Computed density of states near the Fermi level and Young's modulus of crystals of space group P-3m1

The table lists the density of states near the Fermi level and Young's modulus of 9 crystals of space group P-3m1, calculated with PBEsol in the unnamed code.

| crystal | DOS within 0.2 eV of the Fermi level (states/eV per atom) | Young's modulus (GPa) |
|---|---|---|
| Hf2TiCN2 | 0.335 | 455 |
| AgPtBi2 | 0.356 | 67 |
| WMo3N4 | 0.362 | 579 |
| Ge3C | 0.127 | 119 |
| Ta2Nb4C3 | 0.324 | 267 |
| BaCd2Sb2 | 0.040 | 43 |
| Nb2N3 | 0.360 | 420 |
| AlIn2Sb3 | 0.577 | 35 |
| AlCu2Ag | 0.274 | 120 |

In these crystals, the Young's modulus and the density of states near the Fermi level do not appear to be related in any clear way.